For 8 crystals of space group Fmm2, I calculated the volume per atom and density with PBEsol as implemented in CP2K. The results are collected in the following table. The mean atomic mass in the table is not a result of the calculations but follows directly from the chemical formula.

```
crystal      volume per atom (Å³)  density (g/cm³)  mean atomic mass (u)
Lu3GeN3O2                  11.806             10.5                 74.62
Hg2Pb2Te3Se                39.572              6.7                159.67
BaCuGe3                    21.503              6.5                 83.75
SrCuGe3                    20.331              6.0                 73.81
Cs4Si3Te3                  42.191              3.9                 99.87
LuYCl3F3                   26.111              3.4                 53.40
Si3Sn                      25.184              3.3                 50.74
Si3Ge                      22.267              2.9                 39.22
```

Of the crystals in the table, Lu3GeN3O2 has the highest density (10.5 g/cm³) and Si3Ge the lowest (2.9 g/cm³). As a rule, though with some exceptions, I find a higher mean atomic mass for crystals whose density is higher.

The tendency does not hold for Lu3GeN3O2 and Cs4Si3Te3. The density of Lu3GeN3O2 is higher (10.5 g/cm³, against 3.9 g/cm³ for Cs4Si3Te3). Its mean atomic mass is lower (74.62 u, against 99.87 u). Density is the mean atomic mass divided by the volume per atom. The volume per atom is 42.191 Å³ for Cs4Si3Te3 and 11.806 Å³ for Lu3GeN3O2, so Cs4Si3Te3 ends up less dense even though its atoms are heavier.